### Exercise: density and volume per atom of crystals that contain magnesium

The density and volume per atom of 15 crystals that contain magnesium are given below. These values come from calculations with PBEsol in VASP. The mean atomic mass is not a calculated result. It follows directly from the chemical formula.

| crystal | structure | mean atomic mass (u) | density (g/cm³) | volume per atom (Å³) |
|---|---|---|---|---|
| MgH2 | fluorite | 8.8 | 1.7 | 8.75 |
| MgBe3 | Fm-3m | 12.8 | 2.0 | 10.80 |
| MgF2 | P4_2/mnm | 20.8 | 3.2 | 10.87 |
| MgH2 | I4_1/amd | 8.8 | 1.3 | 11.17 |
| MgO | wurtzite | 20.2 | 2.8 | 11.81 |
| MgGaF5 | P2/m | 27.0 | 3.8 | 11.85 |
| K4Mg3CuF12 | P4/mmm | 26.0 | 3.4 | 12.70 |
| Mg2NCl | R-3m | 24.5 | 2.9 | 13.84 |
| Mg3ZnS4 | Pmm2 | 33.3 | 3.3 | 16.98 |
| MgS | I4mm | 28.2 | 2.7 | 17.39 |
| Mg3ZnS4 | I-42m | 33.3 | 2.6 | 21.69 |
| BaMgAsF | P4/nmm | 63.9 | 4.6 | 22.82 |
| Mg3Cl | Cu3Au type | 27.1 | 1.9 | 24.25 |
| MgPbS3 | cubic perovskite | 65.5 | 4.1 | 26.28 |
| LaMg | CsCl type | 81.6 | 4.5 | 29.83 |

Compare any two crystals in the table. In most cases, the one with the larger volume per atom also has the higher mean atomic mass. An exception to the trend: Mg3Cl has a larger volume per atom than Mg3ZnS4 (Pmm2) (24.25 Å³ against 16.98 Å³), but a lower mean atomic mass (27.1 u against 33.3 u). Likewise, Mg2NCl does not follow the tendency when set beside MgGaF5. Its volume per atom of 13.84 Å³ is larger than the 11.85 Å³ of MgGaF5. Its mean atomic mass of 24.5 u is nevertheless lower than the 27.0 u of MgGaF5. The largest volume per atom in the table belongs to LaMg, at 29.83 Å³. The smallest belongs to MgH2 (fluorite), at 8.75 Å³.